This table collects calculated electron affinity, ionisation energy and minimum direct gap for 15 films with (110) faces, obtained with PBEsol as implemented in SIESTA. With PBE, the crystal structures had been relaxed prior to the calculations reported here.

```
crystal         crystal structure    film  electron affinity (eV)  ionisation energy (eV)  minimum direct gap (eV)
SiO2(110)                  C222_1   4.4 Å                   3.016                     8.4                     5.43
Sc2Si2O7(110)                C2/m  10.3 Å                   3.110                     7.1                     4.07
Al2O3(110)                   C2/m   5.7 Å                   3.523                     7.3                     3.84
AlCuS2(110)                 I-42d   3.8 Å                   3.069                     5.9                     2.94
Ba2ZnMoO6(110)              Fm-3m   5.8 Å                   2.862                     5.0                     2.33
GaP(110)              zinc blende   7.8 Å                   4.029                     5.3                     1.82
In2Si2O7(110)                C2/m   5.2 Å                   5.378                     7.1                     1.82
GaN(110)              zinc blende   9.7 Å                   4.216                     5.7                     1.57
MgSnP2(110)                 I-42d   4.2 Å                   4.059                     5.5                     1.52
CsNaAu2(110)               P4/mmm   5.6 Å                   2.788                     3.1                     0.74
Sc3In2N5(110)              I4/mmm   9.2 Å                   3.473                     4.1                     0.64
Ba3ZnP2S(110)              P4/mmm   9.9 Å                   2.167                     2.8                     0.64
MgGeP2(110)                 I-42d   6.2 Å                   4.600                     5.1                     0.52
TiC(110)              zinc blende  10.0 Å                   2.999                     3.2                     0.48
TlAs(110)             zinc blende   6.7 Å                   4.401                     4.7                     0.42
```

Where the minimum direct gap is larger, the ionisation energy is in most cases higher too. For Ba3ZnP2S(110) and TlAs(110), the tendency is reversed. Although Ba3ZnP2S(110) has the larger minimum direct gap (0.64 eV against 0.42 eV), its ionisation energy of 2.8 eV is lower than that of TlAs(110), 4.7 eV. A mean minimum direct gap of 3.50 eV holds for the 5 crystals that contain oxygen, against 1.13 eV for all others. At 5.43 eV, the minimum direct gap of SiO2(110) is the largest in the table, while TlAs(110) has the smallest, 0.42 eV.